**Calculated band gap, electron affinity and ionisation energy of sheets that contain molybdenum**

Using GPAW 26.7.0 at the HSE06@PBE level, we obtain the band gap, electron affinity and ionisation energy of 10 sheets that contain molybdenum, listed in the table. A relaxation with PBE+D3(BJ) precedes these calculations and fixes the structures.

| crystal | form | band gap (eV) | electron affinity (eV) | ionisation energy (eV) |
|---|---|---|---|---|
| MoTeS | 4 layers | 0.5 | 4.76 | 5.3 |
| MoSe2 | 2 layers | 1.6 | 3.61 | 5.2 |
| WMoTe4 | single layer | 1.6 | 3.21 | 4.9 |
| MoS2 | 2 layers | 1.8 | 3.86 | 5.6 |
| WMoO4 | single layer | 1.9 | 4.97 | 6.9 |
| WMo2Se2S4 | single layer | 2.3 | 3.45 | 5.7 |
| W2MoSe2S4 | single layer | 2.3 | 3.37 | 5.7 |
| Ta2Mo2O11 | 2 layers | 4.4 | 5.39 | 9.8 |
| CdMoTeO6 | single layer | 4.6 | 4.32 | 8.9 |
| ZrMo2O8 | 2 layers | 5.0 | 4.96 | 10.0 |

The ionisation energy and the band gap tend to move together: where the ionisation energy is higher, the band gap is usually larger too. A comparison of MoTeS and WMoTe4 runs against this tendency. MoTeS has the higher ionisation energy of the two (5.3 eV against 4.9 eV), while its band gap (0.5 eV) is smaller than that of WMoTe4 (1.6 eV).

Grouping the 4 crystals that contain oxygen gives a mean ionisation energy of 8.9 eV. Outside this group the mean is 5.4 eV. ZrMo2O8 has the highest ionisation energy in the table (10.0 eV), and WMoTe4 has the lowest ionisation energy (4.9 eV).